# Crystals of space group I-42d compared by formation energy and lattice parameter a

Collected here are 12 crystals of space group I-42d together with their formation energy and lattice parameter a, as calculated in SevenNet 0.13.0 with SevenNet-0+D3(BJ). The column with the mean atomic mass comes from the formula of each crystal, not from the calculations.

```
crystal  formation energy (eV/atom)  mean atomic mass (u)  a (Å)
Zn2SiO4                      -2.092                  31.8  7.061
Zn2GeO4                      -1.620                  38.2  7.151
Zn2SnO4                      -1.491                  44.8  7.250
MgSiN2                       -1.323                  20.1  4.592
LiBS2                        -0.932                  20.5  5.387
CuBS2                        -0.465                  34.6  4.991
GaCuSe2                      -0.449                  72.8  5.593
MgGeAs2                      -0.248                  61.7  5.958
AuBS2                        -0.247                  68.0  5.263
GaCuTe2                      -0.211                  97.1  5.990
CuBSe2                       -0.142                  58.1  5.269
CdGeAs2                      -0.049                  83.7  6.021
```

Crystals with a higher formation energy tend to have a higher mean atomic mass as well. One exception is LiBS2, which has a higher formation energy than Zn2GeO4 (-0.932 eV/atom against -1.620 eV/atom) but a lower mean atomic mass (20.5 u against 38.2 u). Of the crystals in the table, CdGeAs2 has the highest formation energy, at -0.049 eV/atom, while Zn2SiO4 has the lowest, at -2.092 eV/atom.